### Calculated elastic constant C13, elastic constant C12 and band gap for crystals that contain zinc

Here we look at 11 crystals that contain zinc. For each one, the table gives the elastic constant C13, elastic constant C12 and band gap as calculated with PBEsol using the unnamed code.

```json
[
  {"crystal": "ZrTiZn2O6 (R3)", "C13 (GPa)": 132.71, "C12 (GPa)": 166.2, "band gap (eV)": 3.120},
  {"crystal": "Zn6SeS5 (P-4m2)", "C13 (GPa)": 62.60, "C12 (GPa)": 36.4, "band gap (eV)": 1.842},
  {"crystal": "Zn2AlInO5 (P6_3/mmc)", "C13 (GPa)": 120.73, "C12 (GPa)": 134.6, "band gap (eV)": 1.573},
  {"crystal": "Zn5Cd2S7 (R3m)", "C13 (GPa)": 46.73, "C12 (GPa)": 54.2, "band gap (eV)": 1.415},
  {"crystal": "MgZn4O5 (I-4m2)", "C13 (GPa)": 125.80, "C12 (GPa)": 79.7, "band gap (eV)": 1.010},
  {"crystal": "Zn3HgTe4 (P6_3mc)", "C13 (GPa)": 27.60, "C12 (GPa)": 36.6, "band gap (eV)": 0.662},
  {"crystal": "Zn5CdTe5Se (P3m1)", "C13 (GPa)": 29.16, "C12 (GPa)": 36.6, "band gap (eV)": 0.419},
  {"crystal": "ZnNiRu2 (P4/mmm)", "C13 (GPa)": 210.16, "C12 (GPa)": 208.5, "band gap (eV)": 0.000},
  {"crystal": "ZnGaCuIr (I-4m2)", "C13 (GPa)": 170.70, "C12 (GPa)": 152.2, "band gap (eV)": 0.000},
  {"crystal": "Zn2Cd3Te3S2 (R3m)", "C13 (GPa)": 34.22, "C12 (GPa)": 36.8, "band gap (eV)": 0.000},
  {"crystal": "Li6ZnAg (R-3m)", "C13 (GPa)": 13.88, "C12 (GPa)": 20.3, "band gap (eV)": 0.000}
]
```

Splitting the table into two groups helps. Those that contain oxygen, 3 crystals in all, average 1.901 eV in band gap, compared with 0.542 eV for the rest. Next, look at elastic constant C13 against band gap. Here the values do not follow any clear pattern. Band gaps calculated with PBEsol are usually smaller than measured ones.